Computed volume per atom and shear modulus for crystals that contain cobalt

The table lists the volume per atom and shear modulus of 11 crystals that contain cobalt. All values were calculated with PET-OMat-S in UPET 0.3.1.

```json
[
  {"crystal": "NbCo2Ru (Pmm2)", "volume per atom (Å³)": 13.07, "shear modulus (GPa)": 108.16},
  {"crystal": "CoNi8Pt3 (Pmmm)", "volume per atom (Å³)": 12.12, "shear modulus (GPa)": 92.18},
  {"crystal": "VCo4Si (Pmc2_1)", "volume per atom (Å³)": 10.90, "shear modulus (GPa)": 91.52},
  {"crystal": "MnFeCo3Ni3 (Pmm2)", "volume per atom (Å³)": 11.10, "shear modulus (GPa)": 79.77},
  {"crystal": "Co3Pd2 (P-3m1)", "volume per atom (Å³)": 12.82, "shear modulus (GPa)": 61.99},
  {"crystal": "CoNiSiGe (P4mm)", "volume per atom (Å³)": 12.27, "shear modulus (GPa)": 43.74},
  {"crystal": "Co2Pt4Ge3 (Amm2)", "volume per atom (Å³)": 14.56, "shear modulus (GPa)": 43.73},
  {"crystal": "Al4CoRh (R-3m)", "volume per atom (Å³)": 16.00, "shear modulus (GPa)": 33.91},
  {"crystal": "Ti4CoNiRh2 (P4/mmm)", "volume per atom (Å³)": 14.29, "shear modulus (GPa)": 26.37},
  {"crystal": "Al5Co (R-3c)", "volume per atom (Å³)": 14.55, "shear modulus (GPa)": 22.44},
  {"crystal": "CoRuMo4 (R-3m)", "volume per atom (Å³)": 16.43, "shear modulus (GPa)": 15.13}
]
```

The volume per atom ranges from 10.90 Å³ for VCo4Si to 16.43 Å³ for CoRuMo4. The volume per atom and the shear modulus tend to move in opposite directions. There may be exceptions. Not every pair follows the trend. For NbCo2Ru, the volume per atom is 13.07 Å³ and the shear modulus is 108.16 GPa. For MnFeCo3Ni3, they are 11.10 Å³ and 79.77 GPa. So NbCo2Ru has the larger volume per atom but the higher shear modulus. The mean volume per atom is 12.45 Å³ for the 4 crystals that contain nickel. It is 14.05 Å³ for the others. Compare CoNi8Pt3 with CoNiSiGe. The volume per atom is almost equal, 12.12 Å³ against 12.27 Å³. The shear modulus is not, 92.18 GPa against 43.74 GPa.